The table lists elastic constant C11, volume per atom, density and elastic constant C44 for 11 crystals of space group Pm-3m, calculated at the PBE level with Quantum ESPRESSO.

| crystal | C11 (GPa) | volume per atom (Å³) | density (g/cm³) | C44 (GPa) |
|---|---|---|---|---|
| Bi | 121.0 | 35.1 | 9.892 | 6 |
| Mn3PdN | 240.8 | 12.1 | 7.807 | 75 |
| Zr3NbN4 | 578.5 | 11.8 | 7.449 | 107 |
| Sn | 107.3 | 29.4 | 6.708 | 2 |
| La3InC | 106.3 | 28.9 | 6.249 | 36 |
| Sc3InN4 | 334.3 | 11.9 | 5.339 | 147 |
| Sc3GaN4 | 352.0 | 11.2 | 4.845 | 156 |
| TiO | 282.3 | 11.3 | 4.682 | 46 |
| Sc3AlN4 | 381.4 | 10.9 | 4.160 | 178 |
| Ca3CO | 158.7 | 18.6 | 2.651 | 41 |
| Mg4N | 94.2 | 17.2 | 2.145 | 52 |

Crystals with a higher elastic constant C44 mostly have a smaller volume per atom. One departure: Mn3PdN exceeds TiO in elastic constant C44 (75 GPa against 46 GPa), while its volume per atom of 12.1 Å³ is larger than the 11.3 Å³ of TiO. Along Sc3AlN4 178 GPa, Sc3GaN4 156 GPa, Sc3InN4 147 GPa, each step down the group reduces the elastic constant C44. The elastic constant C44 ranges from 2 GPa for Sn to 178 GPa for Sc3AlN4. Crystals that contain scandium (3 in total) average 160 GPa in elastic constant C44, the others 46 GPa.